# Calculated mean nearest-neighbour distance, Drude plasma energy, density of states near the Fermi level and density of crystals with the bcc structure

Calculated with PBEsol in Quantum ESPRESSO 7.5, the mean nearest-neighbour distance, Drude plasma energy, density of states near the Fermi level and density of 9 crystals with the bcc structure are collected in the table below.

| crystal | mean nearest-neighbour distance (Å) | Drude plasma energy (eV) | DOS within 0.2 eV of the Fermi level (states/eV per atom) | density (g/cm³) |
|---|---|---|---|---|
| Sr | 4.05 | 2.5 | 1.13 | 2.8 |
| Ti | 2.78 | 6.2 | 2.17 | 4.8 |
| Li | 2.97 | 6.7 | 0.48 | 0.6 |
| Fe | 2.42 | 6.9 | 0.93 | 8.5 |
| Cr | 2.44 | 7.3 | 0.68 | 7.7 |
| W | 2.73 | 7.8 | 0.45 | 19.5 |
| Co | 2.40 | 8.0 | 1.48 | 9.2 |
| Tl | 3.33 | 8.8 | 0.44 | 12.0 |
| Mo | 2.71 | 8.9 | 0.62 | 10.4 |

Where density is higher, Drude plasma energy is usually higher too. Against the tendency, W shows a higher density than Mo (19.5 g/cm³ vs. 10.4 g/cm³), while its Drude plasma energy is lower (7.8 eV vs. 8.9 eV).